Calculated with PBEsol in Quantum ESPRESSO, the band gap, ionisation energy and surface energy of 20 films with (11-20) faces are listed here.

| crystal | crystal structure | film | band gap (eV) | ionisation energy (eV) | surface energy (J/m²) |
|---|---|---|---|---|---|
| BeO(11-20) | wurtzite | 10.8 Å | 6.069 | 7.370 | 1.577 |
| SrCdF4(11-20) | R-3m | 4.0 Å | 4.429 | 7.152 | 0.434 |
| TiTl2F6(11-20) | P-3m1 | 8.8 Å | 3.717 | 7.705 | 0.172 |
| Na4TlBrCl4(11-20) | R-3m | 6.1 Å | 2.765 | 5.443 | 0.300 |
| Zn4CdS5(11-20) | R3m | 3.8 Å | 2.717 | 6.159 | 0.378 |
| BaTaSbO6(11-20) | P312 | 10.7 Å | 2.561 | 7.225 | 0.964 |
| MgGaInO4(11-20) | R3m | 8.4 Å | 1.816 | 6.037 | 1.233 |
| AlInO3(11-20) | R3c | 7.7 Å | 1.807 | 6.635 | 1.406 |
| HgCdSe2(11-20) | P3m1 | 4.3 Å | 1.721 | 5.643 | 0.205 |
| Cd4HgTe5(11-20) | R3m | 6.9 Å | 1.296 | 5.178 | 0.269 |
| SnPbSe2(11-20) | R-3m | 4.3 Å | 1.215 | 4.669 | 0.253 |
| Cd2HgSeS2(11-20) | P3m1 | 8.4 Å | 1.171 | 5.704 | 0.314 |
| AlInS3(11-20) | R3c | 12.6 Å | 1.039 | 6.131 | 0.643 |
| GeS(11-20) | R3m | 3.8 Å | 1.014 | 4.959 | 0.229 |
| BaSrHgAs2(11-20) | P3m1 | 4.6 Å | 0.745 | 3.969 | 0.513 |
| GaInBAs3(11-20) | P3m1 | 7.8 Å | 0.705 | 4.971 | 0.348 |
| InAgO2(11-20) | R-3m | 6.6 Å | 0.544 | 5.207 | 0.917 |
| GeSn2C(11-20) | R3m | 3.9 Å | 0.514 | 4.600 | 0.558 |
| Mg2ZnCdO4(11-20) | R-3m | 7.7 Å | 0.514 | 4.681 | 1.716 |
| InN(11-20) | wurtzite | 5.3 Å | 0.408 | 5.287 | 1.492 |

As a rule, though not in every case, the crystals with a higher ionisation energy also have a larger band gap. An exception is InN(11-20). Its ionisation energy, 5.287 eV, is higher than that of SnPbSe2(11-20), 4.669 eV, but its band gap, 0.408 eV, is smaller than the 1.215 eV of SnPbSe2(11-20).